Below are 9 crystals of space group C2/m with their maximum atomic spin moment and formation energy, as calculated using VASP with PBEsol.

| crystal | max. spin moment of an atom (μB) | formation energy (eV/atom) |
|---|---|---|
| FeCo2Ni | 2.57 | 0.064 |
| Li3ZnCo2O6 | 0.31 | -1.569 |
| Co5Pd2 | 1.78 | 0.064 |
| MnCoSb6 | 2.11 | -0.103 |
| Li2AlNiO4 | 0.73 | -2.099 |
| MnBiS2Cl | 4.36 | -0.625 |
| Co3Pd | 1.73 | 0.071 |
| Mg2VO3 | 2.20 | -2.445 |
| FeCo3Ni3Pt | 2.81 | -0.030 |

The highest formation energy in the table belongs to Co3Pd (0.071 eV/atom), the lowest to Mg2VO3 (-2.445 eV/atom). Across these crystals, formation energy shows no clear dependence on maximum atomic spin moment.